## Table of crystals of three elements with formation energy, maximum zone-centre phonon frequency without LO shift and transverse speed of sound

Below are 13 crystals of three elements. The columns give their formation energy, maximum zone-centre phonon frequency without LO shift and transverse speed of sound. These values come from PW91 calculations in SIESTA.

| crystal | formation energy (eV/atom) | max. phonon at Γ, no LO shift (cm⁻¹) | transverse speed of sound (km/s) |
|---|---|---|---|
| KAgCl2 (P-3m1) | -1.3267 | 173 | 1.39 |
| LaZnPt2 (P4/mmm) | -0.6989 | 178 | 1.47 |
| KCaI3 (P4/mbm) | -1.8170 | 177 | 1.49 |
| AlInBi2 (Amm2) | 0.0909 | 164 | 1.64 |
| LiLaAg2 (P4/mmm) | -0.1263 | 218 | 1.67 |
| YGaN2 (P-4m2) | -1.0295 | 578 | 2.66 |
| ScInO3 (R3c) | -2.6057 | 612 | 3.52 |
| GaH2F (P4/mmm) | -0.7365 | 1653 | 3.52 |
| AlInO3 (R3m) | -2.2889 | 636 | 3.94 |
| ScInN2 (R-3m) | -1.0127 | 564 | 4.06 |
| Al3P2N (I-4m2) | -0.7472 | 523 | 4.68 |
| ScAlO3 (R3c) | -3.3343 | 682 | 5.06 |
| YSc2N3 (I4/mmm) | -2.1235 | 577 | 5.28 |

Of all crystals here, YSc2N3 has the highest transverse speed of sound. Its value is 5.28 km/s. The lowest transverse speed of sound is that of KAgCl2, at 1.39 km/s. The transverse speed of sound mostly grows with the maximum zone-centre phonon frequency without LO shift. A few crystals may break this pattern. An exception: GaH2F has a maximum zone-centre phonon frequency without LO shift of 1653 cm⁻¹, above the 577 cm⁻¹ of YSc2N3. Its transverse speed of sound, 3.52 km/s, is lower than the 5.28 km/s of YSc2N3. Split the table by whether the crystals contain scandium. The 4 that do have a mean transverse speed of sound of 4.48 km/s. The rest have 2.50 km/s.